**Distance to the site's neighbours and change in volume per atom of point defects in crystals that contain gallium**

For 9 point defects in crystals that contain gallium, the distance to the site's neighbours and change in volume per atom were calculated with PBEsol. The calculations were run in the unnamed code, and the results are collected in the table below.

<table>
<tr><th>crystal</th><th>crystal structure</th><th>defect</th><th>mean distance to neighbours (Å)</th><th>change in volume (%)</th></tr>
<tr><td>AlGaPN</td><td>R3m</td><td>25% Mg</td><td>1.9630</td><td>−0.5</td></tr>
<tr><td>GaAlSb2</td><td>R3m</td><td>Pb-doped, cell of 28 atoms</td><td>2.9254</td><td>2.8</td></tr>
<tr><td>GaAlN2</td><td>P3m1</td><td>8.33% Zn</td><td>2.0146</td><td>0.5</td></tr>
<tr><td>GaBSb2</td><td>P3m1</td><td>Si-doped, cell of 72 atoms</td><td>2.6404</td><td>1.2</td></tr>
<tr><td>InGaZnO4</td><td>R3m</td><td>Nb-doped, cell of 28 atoms</td><td>2.0761</td><td>0.6</td></tr>
<tr><td>Al2GaInN4</td><td>P-42m</td><td>O-doped, cell of 32 atoms</td><td>2.0454</td><td>0.9</td></tr>
<tr><td>GaAgSe2</td><td>I-42d</td><td>Zn-doped, cell of 40 atoms</td><td>2.4301</td><td>−0.3</td></tr>
<tr><td>AlGa4Bi5</td><td>Cm</td><td>Ge-doped, cell of 30 atoms</td><td>2.7841</td><td>0.8</td></tr>
<tr><td>GaCuO2</td><td>Pna2_1</td><td>Al-doped, cell of 32 atoms</td><td>1.7835</td><td>−0.7</td></tr>
</table>

The distance to the site's neighbours ranges from 1.7835 Å for Al-doped GaCuO2 to 2.9254 Å for Pb-doped GaAlSb2. A larger change in volume per atom usually goes together with a larger distance to the site's neighbours in this table. The tendency does not hold for O-doped Al2GaInN4 and Zn-doped GaAgSe2: O-doped Al2GaInN4 has the larger change in volume per atom, 0.9 % against −0.3 %, but a smaller distance to the site's neighbours, 2.0454 Å against 2.4301 Å. Among the 3 entries that contain nitrogen, the mean distance to the site's neighbours is 2.0077 Å. Among the other entries, it is 2.4399 Å.